We consider here 10 crystals of space group R3m, whose density of states near the Fermi level, density and mean nearest-neighbour distance were computed with PBE in SIESTA and are listed in the table that follows.

| crystal | DOS within 0.2 eV of the Fermi level (states/eV per atom) | density (g/cm³) | mean nearest-neighbour distance (Å) |
|---|---|---|---|
| Pt4Si3Ge | 0.215 | 12.4 | 2.5205 |
| CdSnN2 | 0.175 | 6.5 | 2.1277 |
| TaNbMnMo3 | 1.043 | 10.4 | 2.7344 |
| TaNbMnCr3 | 1.379 | 9.8 | 2.5731 |
| TiWGe | 1.040 | 10.3 | 2.7898 |
| Al2Cd4CuIr | 0.383 | 7.9 | 2.6864 |
| Zn2AuPdGe2 | 0.330 | 8.5 | 2.5952 |
| Li4ZnRh2Pb | 0.332 | 7.0 | 2.5713 |
| TaNb2WSi4 | 0.516 | 8.2 | 2.5327 |
| InB3P4 | 0.214 | 3.7 | 2.0560 |

There is a general tendency for the density of states near the Fermi level to be higher in those crystals whose mean nearest-neighbour distance is larger. The tendency does not hold for Zn2AuPdGe2 and TaNb2WSi4. Although the mean nearest-neighbour distance of Zn2AuPdGe2 is larger (2.5952 Å as against 2.5327 Å), its density of states near the Fermi level of 0.330 states/eV per atom is lower than the 0.516 states/eV per atom of TaNb2WSi4.